## A table of films with (110) faces with their ionisation energy and minimum direct gap

This table holds calculated ionisation energy and minimum direct gap for 6 films with (110) faces. The method was WC, run in GPAW. The calculations used structures already relaxed with a different method, HSE06.

```
crystal       crystal structure    film  ionisation energy (eV)  minimum direct gap (eV)
Ga2GeTe(110)              I-42d   8.4 Å                   4.581                     1.00
GaAlAs2(110)              I-42d  18.0 Å                   5.118                     1.26
ZnBeTe2(110)              I-42d   6.2 Å                   5.439                     2.00
SiN2(110)                  Pa-3   6.3 Å                   5.500                     0.78
AlInP2(110)               I-42d   4.0 Å                   5.697                     2.15
SrGeF6(110)               Fm-3m   8.9 Å                   7.409                     4.35
```

Here minimum direct gap and ionisation energy mostly rise together. A larger minimum direct gap usually comes with a higher ionisation energy. GaAlAs2(110) and SiN2(110) break the pattern. With 1.26 eV against 0.78 eV, GaAlAs2(110) has the larger minimum direct gap. Its ionisation energy of 5.118 eV is lower than the 5.500 eV of SiN2(110).